The table lists the formation energy, density of states near the Fermi level, Debye temperature and Young's modulus of 9 crystals with the Heusler structure, calculated with PBEsol in GPAW.

```
crystal  formation energy (eV/atom)  DOS within 0.2 eV of the Fermi level (states/eV per atom)  elastic Debye temperature (K)  Young's modulus (GPa)
Lu2MgAl                      -0.239                                                      0.548                          270.4                  98.25
TaFe2W                        0.006                                                      0.880                          289.9                 171.44
LiMg2Pt                      -0.585                                                      0.368                          314.4                  95.05
LiAlAg2                      -0.264                                                      0.269                          314.6                  97.85
Sc2ZnPd                      -0.631                                                      0.640                          334.1                 110.48
MgNi2Sn                      -0.306                                                      0.490                          365.0                 141.56
LiAl2Ir                      -0.694                                                      0.389                          411.0                 174.95
MnCo2Ge                      -0.258                                                      0.318                          502.5                 269.42
VAlFe2                       -0.459                                                      0.119                          675.9                 365.05
```

In this set, the Debye temperature is highest for VAlFe2 (675.9 K) and lowest for Lu2MgAl (270.4 K). Crystals with a higher Debye temperature tend to have a higher Young's modulus as well. Compare LiMg2Pt and Lu2MgAl: LiMg2Pt has the higher Debye temperature, 314.4 K against 270.4 K, yet its Young's modulus of 95.05 GPa is lower than the 98.25 GPa found for Lu2MgAl.